Listed below are 6 sheets that contain bromine together with their effective electron mass and mean nearest-neighbour distance. The values come from PBE+D3(BJ) calculations performed in Quantum ESPRESSO 7.5.

| crystal | form | electron mass (mₑ) | mean nearest-neighbour distance (Å) |
|---|---|---|---|
| AuBr | 3 layers | 0.649 | 2.50 |
| BiBr3 | single layer | 0.503 | 2.89 |
| CdHgBr4 | single layer | 0.471 | 2.81 |
| ZnCdBr2Cl2 | single layer | 0.395 | 2.57 |
| ZnCdBr4 | single layer | 0.347 | 2.67 |
| In2PBr | 2 layers | 0.274 | 2.66 |

The mean nearest-neighbour distance and the effective electron mass appear to be unrelated for the crystals considered here. Of all entries, BiBr3 shows the largest mean nearest-neighbour distance (2.89 Å). At the other end stands AuBr, with 2.50 Å.